Point defects in crystals that contain selenium, distance to the site's neighbours and change in volume per atom

Calculated distance to the site's neighbours and change in volume per atom of 21 point defects in crystals that contain selenium are given below. Method: LDA. Program: CP2K.

```
crystal      crystal structure                                            defect  mean distance to neighbours (Å)  change in volume (%)
Sb4Te5Se                  P2/m                                            25% Si                            2.808                  −5.8
SnSe                    I4/mmm  25% Al, +0.75% biaxial strain in the (001) plane                            2.778                  −5.1
Sn4Te3Se                  C2/m                                          12.5% Al                            2.877                  −3.0
Bi3Se4                    R-3m                                             25% S                            2.944                  −2.8
Cd4SeS3                   P3m1                                            25% Al                            2.435                  −2.6
Mo2Te3Se                  P3m1                        As-doped, cell of 24 atoms                            2.552                  −2.5
Mo4Te5Se3                   Pm                                             10% P                            2.411                  −2.3
ZrGeSeS3                  P3m1                                           16.7% P                            2.602                  −2.1
In3SbSe4S2                  Cm                                            25% As                            2.668                  −2.0
TiMoTe3Se                 P3m1                                          8.33% Cl                            2.451                  −1.8
MoTeSe                   P-6m2                         P-doped, cell of 24 atoms                            2.417                  −1.8
BiSb5Te6Se3                 Cm                        Zn-doped, cell of 30 atoms                            2.883                  −1.4
Mo4Se3S5                  P3m1                                             5% As                            2.517                  −0.4
BiSeI                     Pnma                                            25% As                            2.777                  −0.1
TiSn3Se8                 P-3m1                        Bi-doped, cell of 36 atoms                            2.818                   0.7
Sn2SeO3                   R-3m                        As-doped, cell of 24 atoms                            2.620                   0.9
SnPb2TeSe2                C2/m                        Sb-doped, cell of 30 atoms                            2.943                   0.9
Al4TeSeS2                 P3m1                        Sn-doped, cell of 32 atoms                            2.575                   0.9
CdHgTeSe                   R3m                        In-doped, cell of 28 atoms                            2.743                   1.1
In2SeS                     R3m                        Sb-doped, cell of 32 atoms                            2.715                   2.1
In3AgP2Se2               P-4m2                        Te-doped, cell of 32 atoms                            2.838                   2.9
```

The largest distance to the site's neighbours belongs to Bi3Se4 with 25% S, at 2.944 Å. The smallest belongs to Mo4Te5Se3 with 10% P, at 2.411 Å. No clear connection between change in volume per atom and distance to the site's neighbours is apparent here. The mean distance to the site's neighbours is 2.470 Å among the 5 crystals that contain molybdenum and 2.752 Å among the others.